For 8 sheets that contain germanium, the band gap, ionisation energy and electron affinity were calculated with LDA using GPAW 26.7.0 and are given below. The geometries were taken from an earlier relaxation with rev-vdW-DF2.

```
crystal	form	band gap (eV)	ionisation energy (eV)	electron affinity (eV)
Ge2IN	2 layers	0.783	5.31	4.53
GeSiO3	single layer	4.216	6.07	1.86
GeSnPCl	2 layers	1.014	5.64	4.63
GeC	3 layers	1.332	5.18	3.85
Ge2Sb2Se5	2 layers	0.197	5.23	5.03
GeS	5 layers	1.168	5.10	3.93
GeBi2Te4	parallel, Te over Bi	0.673	5.18	4.50
GePbPBr	2 layers	0.518	5.47	4.95
```

The electron affinity shows no clear dependence on the ionisation energy among these crystals. With 6.07 eV, the ionisation energy of GeSiO3 is the highest in the table. That of GeS, 5.10 eV, is the lowest.